## Crystals that contain copper compared by maximum zone-centre phonon frequency without LO shift and mean nearest-neighbour distance

For 10 crystals that contain copper, the maximum zone-centre phonon frequency without LO shift and mean nearest-neighbour distance were calculated with VASP at the PBEsol level and are given in the table.

```
crystal             max. phonon at Γ, no LO shift (cm⁻¹)  mean nearest-neighbour distance (Å)
GaCu6Sb (Pmm2)                                     231.9                                 2.57
CuSbN2 (I-42d)                                     604.1                                 2.04
VCu3Se4 (P-43m)                                    347.4                                 2.36
Cu2AgRu (P4/mmm)                                   239.7                                 2.60
KCuO2 (Cmcm)                                       664.6                                 2.03
CuAgGe2 (P-3m1)                                    218.9                                 2.51
CrCuSO (Pm)                                        556.8                                 2.03
Na2LiCuSe2 (P-6m2)                                 460.5                                 2.63
Li2CuO2 (Immm)                                     623.2                                 1.93
TiCu4Ag (F-43m)                                    365.8                                 2.53
```

- For most crystals in the table, a higher maximum zone-centre phonon frequency without LO shift corresponds to a smaller mean nearest-neighbour distance.
- The trend is broken by Na2LiCuSe2 and CuAgGe2. With 460.5 cm⁻¹, Na2LiCuSe2 has a higher maximum zone-centre phonon frequency without LO shift than CuAgGe2 with 218.9 cm⁻¹, but the mean nearest-neighbour distance of Na2LiCuSe2 (2.63 Å) is larger than that of CuAgGe2 (2.51 Å).
- The mean nearest-neighbour distance ranges from 1.93 Å for Li2CuO2 to 2.63 Å for Na2LiCuSe2.